### Calculated formation energy, Debye temperature and longitudinal speed of sound of crystals that contain nitrogen

The following 10 crystals that contain nitrogen are listed with their formation energy, Debye temperature and longitudinal speed of sound, as calculated with MACE-MPA-0 in the program MACE.

```
crystal           formation energy (eV/atom)  elastic Debye temperature (K)  longitudinal speed of sound (km/s)
Zn3N2 (I4/mmm)                        0.2333                          336.3                                 5.3
Co3Ni3N2 (P312)                       0.0099                          444.9                                 5.8
AlGa3In4N8 (P-4)                     −0.3241                          445.7                                 5.9
Ta3Nb3C4N2 (Pm)                      −0.4270                          399.7                                 6.0
SiGe3N4O2 (P1)                       −0.9122                          539.2                                 6.6
Y6ScInN8 (P2/m)                      −1.4951                          586.4                                 7.2
Si3GeN4O2 (P1)                       −1.4620                          704.1                                 8.2
TaNb5N6 (P-62m)                      −1.0866                          655.5                                 8.3
Al4InN5 (R-3m)                       −0.8765                          845.4                                 9.1
Sc2AlN3 (C2/m)                       −1.6281                          871.3                                 9.9
```

The highest Debye temperature in the table belongs to Sc2AlN3 (871.3 K), the lowest to Zn3N2 (336.3 K). There is a tendency for a higher Debye temperature to go with a higher longitudinal speed of sound. One counterexample is Co3Ni3N2, whose Debye temperature of 444.9 K is higher than that of Ta3Nb3C4N2 (399.7 K), although its longitudinal speed of sound, 5.8 km/s, is lower than the 6.0 km/s of Ta3Nb3C4N2. Grouping the table shows a mean Debye temperature of 720.8 K among the 3 crystals that contain aluminium and of 523.7 K among the remainder.

Whether every one of these crystals can actually be made is not something these calculations reveal. Some are known only on paper.